## Crystals that contain oxygen: band gaps

This section reports band gaps of 16 crystals that contain oxygen, computed with PBE in CP2K 2026.2. All calculations used geometries relaxed beforehand with PBEsol. The mean atomic mass is not a calculated quantity. It follows directly from the chemical formula.

| crystal | band gap (eV) | mean atomic mass (u) |
|---|---|---|
| LiCo2AgO4 (C2/m) | 0.6 | 37.08 |
| SrSn2PbO6 (Fm-3m) | 1.2 | 62.82 |
| Ca3NbO4 (Pm-3m) | 0.0 | 34.64 |
| BaCa2Ru3O9 (P4/mmm) | 0.0 | 44.31 |
| ZrTeO (I-4m2) | 0.0 | 78.27 |
| TaNbO5 (C2/m) | 1.8 | 50.55 |
| LaFe2BiO6 (R32) | 0.0 | 55.56 |
| MgSc2ZnAl2O8 (Imm2) | 3.8 | 25.83 |
| CaMgCr4O8 (F-43m) | 1.3 | 28.60 |
| LaYO3 (P-3m1) | 3.8 | 55.16 |
| TaFePb2O6 (P4/mmm) | 0.0 | 74.72 |
| Ba3ZrTi2O9 (Cmm2) | 2.1 | 49.53 |
| Ti2MnNiO6 (R3) | 0.0 | 30.54 |
| GaBiO3 (R-3c) | 2.5 | 65.34 |
| SrHf2SnO6 (P4/mmm) | 3.0 | 65.93 |
| Ga2PbO4 (Cc) | 3.4 | 58.66 |

No clear relation between the band gap and the mean atomic mass is apparent in this table.